## A comparison of density, volume per atom and lattice parameter c across crystals with the wurtzite structure

Calculations with r2SCAN+SOC in VASP provide the density, volume per atom and lattice parameter c of the 6 crystals with the wurtzite structure shown in the table below. Of the quantities listed, only the mean atomic mass is independent of the calculations, since it is fixed by the formula.

| crystal | density (g/cm³) | volume per atom (Å³) | c (Å) | mean atomic mass (u) |
|---|---|---|---|---|
| MgO | 2.85 | 11.736 | 5.03 | 20.2 |
| MgTe | 3.74 | 33.761 | 7.45 | 76.0 |
| SiGe | 3.91 | 21.392 | 6.46 | 50.4 |
| SiSn | 4.46 | 27.334 | 7.00 | 73.4 |
| InAs | 5.53 | 28.470 | 7.08 | 94.9 |
| InSb | 5.57 | 35.261 | 7.62 | 118.3 |

Every crystal occupies the same position whether the table is arranged by lattice parameter c or by volume per atom. Of the crystals listed, InSb has the largest volume per atom, at 35.261 Å³, and MgO the smallest volume per atom, at 11.736 Å³.